For 15 crystals of four elements, the table gives the net spin moment per atom and band gap on the k-point mesh as calculated with r2SCAN in VASP. All structures come from a prior relaxation with PBE+U. Zero stands for any gap under 0.1 eV. The column for mean atomic mass comes from the formula alone.

```
crystal,structure,net moment per atom (μB),gap on the k-point mesh (eV),mean atomic mass (u)
Cs4Mg3MnF12,R-3m,0.250,4.67,44.37
Li4Cr3AlO8,C2,0.187,2.95,21.17
K6TiCrO7,Pc,0.133,1.88,29.76
MgV2Ni2O8,P2_1/c,0.308,1.64,28.58
HfZnCoO4,P4_322,0.000,1.61,52.40
Cs2K4Co2O5,P4_2/mnm,0.000,1.50,47.70
AlCoHgO4,Imma,0.000,1.48,50.07
Sr3FeRhO6,R-3c,0.455,1.14,47.06
TiFeO2F2,C2/c,0.000,0.79,28.95
Sr2MnAs2O9,C2/c,0.214,0.61,37.43
Li2V3CoO10,Pm,0.250,0.57,24.10
LaV3B4O12,R32,0.100,0.00,26.35
CsRb2Fe3F9,P6_3/mmc,0.000,0.00,42.82
Ba3NbMnO7,Aea2,0.328,0.00,55.99
Ba2YMn4O8,Cmmm,1.194,0.00,47.42
```

On average, the net spin moment per atom comes to 0.496 μB for the 4 crystals that contain manganese and to 0.130 μB for the rest. The net spin moment per atom does not follow the band gap on the k-point mesh in any clear way here.